Using VASP and the PBEsol method, we computed the effective hole mass and minimum direct gap for 17 crystals of space group Pc, and the table gathers them in one place. The mean atomic mass was not computed in the calculations but derived from the formula.

| crystal | mean atomic mass (u) | hole mass (mₑ) | minimum direct gap (eV) |
|---|---|---|---|
| PdPtI4 | 134.85 | 0.6 | 0.63 |
| BaHg2Si2Se7 | 95.62 | 0.8 | 1.06 |
| AlGaCu2Te4 | 91.77 | 0.2 | 0.52 |
| HgSe2C2 | 76.51 | 1.0 | 1.99 |
| HgPdP4 | 71.82 | 0.8 | 0.59 |
| Ga4As3P | 66.83 | 0.1 | 0.73 |
| Zn2SiGeAs4 | 66.40 | 0.1 | 0.63 |
| ZrHfS4 | 66.33 | 0.4 | 0.98 |
| ZnCd2WN4 | 66.26 | 1.3 | 1.60 |
| ZnPdP4 | 49.28 | 0.7 | 0.82 |
| Zn2GeSnN4 | 47.27 | 0.3 | 0.78 |
| Al4As3P | 45.46 | 0.3 | 1.30 |
| Zn2SiGeP4 | 44.42 | 0.3 | 1.24 |
| BeAg2SiO4 | 39.60 | 2.7 | 1.14 |
| Na2AlGaO4 | 25.84 | 3.0 | 3.43 |
| MgZnSi2N4 | 25.24 | 1.1 | 4.03 |
| Na2BeSiO4 | 18.38 | 3.3 | 4.60 |

No crystal here exceeds Na2BeSiO4 in minimum direct gap, which reaches 4.60 eV, and none falls below AlGaCu2Te4, at 0.52 eV. As a rule of thumb, the effective hole mass follows the minimum direct gap here. A crystal whose minimum direct gap is larger mostly has an effective hole mass that is larger.

Compare Al4As3P and HgPdP4: the minimum direct gap is larger for Al4As3P (1.30 eV, against 0.59 eV), while the effective hole mass is smaller (0.3 mₑ, against 0.8 mₑ). Zn2SiGeP4 and ZnPdP4 also go against the trend. Although Zn2SiGeP4 has the larger minimum direct gap of the two (1.24 eV versus 0.82 eV), the effective hole mass of Zn2SiGeP4 is smaller: 0.3 mₑ, compared with 0.7 mₑ for ZnPdP4. Of the crystals in the table, 3 contain oxygen. Their mean minimum direct gap is 3.06 eV, against 1.21 eV for the others.